### Crystals of space group P3m1, with calculated estimated Vickers hardness and elastic constant C12

The table below lists estimated Vickers hardness and elastic constant C12 for 7 crystals of space group P3m1, calculated with optB88-vdW in CP2K 2026.2.

| crystal | estimated Vickers hardness (GPa) | C12 (GPa) |
|---|---|---|
| AlGaInSb3 | 3.6 | 26.3 |
| AlInAsP | 5.0 | 42.1 |
| InAlN2 | 11.4 | 98.1 |
| Al2PN | 9.6 | 68.2 |
| AlInSbAs | 3.8 | 34.2 |
| AlGaInAs3 | 4.9 | 35.6 |
| Al3BAs2P2 | 7.6 | 48.1 |

The order of the crystals by estimated Vickers hardness is identical to their order by elastic constant C12, without exception.